# A table of ionisation energy, band gap and electron affinity for single layers

Each row is one of 17 single layers, with its ionisation energy, band gap and electron affinity as calculated with LAK in VASP. Just so it's clear where the structures come from, they had been relaxed with PBEsol beforehand, not with the method used for these values.

| crystal | ionisation energy (eV) | band gap (eV) | electron affinity (eV) |
|---|---|---|---|
| MnBiSbTe4 | 4.487 | 0.8 | 3.724 |
| ZrTiSn2Se8 | 6.176 | 0.8 | 5.327 |
| PbP | 5.638 | 0.9 | 4.744 |
| ZrHfSe2S2 | 6.106 | 0.9 | 5.157 |
| Pb4S3O | 3.950 | 1.1 | 2.895 |
| Hf2SnSe3S3 | 6.295 | 1.1 | 5.213 |
| PtSnSe2S2 | 5.798 | 1.1 | 4.657 |
| HfSeS | 6.115 | 1.2 | 4.880 |
| ZrTiSn2S8 | 7.045 | 1.4 | 5.652 |
| HfSn3S8 | 7.248 | 1.7 | 5.596 |
| HfS2 | 6.800 | 1.8 | 4.983 |
| HfSnN2Cl2 | 7.367 | 2.2 | 5.161 |
| GeP | 5.992 | 2.3 | 3.720 |
| SnS2 | 7.230 | 2.3 | 4.952 |
| ZnHgCl4 | 7.871 | 3.4 | 4.521 |
| BiBr3 | 7.530 | 3.6 | 3.900 |
| SnPHO3 | 6.202 | 4.4 | 1.776 |

Of all the crystals here, ZnHgCl4 gives the highest ionisation energy, 7.871 eV, and Pb4S3O the lowest ionisation energy, 3.950 eV. As a rough rule in this table, a larger band gap goes along with a higher ionisation energy, with some exceptions.

One exception is GeP against Hf2SnSe3S3: GeP has the larger band gap (2.3 eV against 1.1 eV), yet its ionisation energy is lower, 5.992 eV against 6.295 eV. A further pair goes against the trend. Comparing SnPHO3 with HfSn3S8, the band gap is 4.4 eV against 1.7 eV, so SnPHO3 has the larger band gap, while its ionisation energy comes out lower: 6.202 eV against 7.248 eV.